## Computed gap between filled and empty levels, change in volume per atom and distance to the site's neighbours across potassium-doped crystals

The table lists gap between filled and empty levels, change in volume per atom and distance to the site's neighbours for 13 potassium-doped crystals. All values were obtained from PBEsol calculations in Quantum ESPRESSO.

| crystal | crystal structure | defect | gap between filled and empty levels (eV) | change in volume (%) | mean distance to neighbours (Å) |
|---|---|---|---|---|---|
| Li2O | antifluorite | K-doped, cell of 48 atoms | 4.92 | 6.201 | 2.332 |
| Na4LiF5 | R-3m | K-doped, cell of 30 atoms | 6.29 | 3.510 | 2.472 |
| TiO2 | I4_1/amd | K-doped, cell of 30 atoms | 0.00 | 10.593 | 2.563 |
| Ba4Nb2O9 | P6_3/m | K-doped, cell of 30 atoms | 0.00 | −0.620 | 2.600 |
| AgAuF4 | I4/mcm | K-doped, cell of 24 atoms | 1.03 | 3.876 | 2.650 |
| Rb2Zr3OF12 | R-3m | K-doped, cell of 36 atoms | 5.71 | −1.265 | 2.788 |
| Cs2NaLaCl6 | Fm-3m | K-doped, cell of 40 atoms | 4.99 | 3.491 | 2.831 |
| RbH | rock salt | K-doped, cell of 54 atoms | 2.71 | −0.652 | 2.890 |
| Ba2TaBiO6 | R-3 | K-doped, cell of 30 atoms | 0.00 | −1.494 | 2.987 |
| Ba2ZrHfO6 | Fm-3m | K-doped, cell of 40 atoms | 0.00 | −0.117 | 2.998 |
| BaZrO3 | cubic perovskite | K-doped, cell of 35 atoms | 0.00 | −0.127 | 3.015 |
| TlPF6 | R-3m | K-doped, cell of 32 atoms | 6.07 | −1.587 | 3.050 |
| Rb2PdCl6 | Fm-3m | K-doped, cell of 36 atoms | 1.15 | −0.805 | 3.447 |

With a gap between filled and empty levels of 4.92 eV, K-doped Li2O is close to K-doped Cs2NaLaCl6 (4.99 eV). Their distances to the site's neighbours, however, are 2.332 Å and 2.831 Å. We see no systematic dependence of distance to the site's neighbours on gap between filled and empty levels here. Among the 4 crystals that contain barium, the mean gap between filled and empty levels is 0.00 eV. For all others it is 3.65 eV.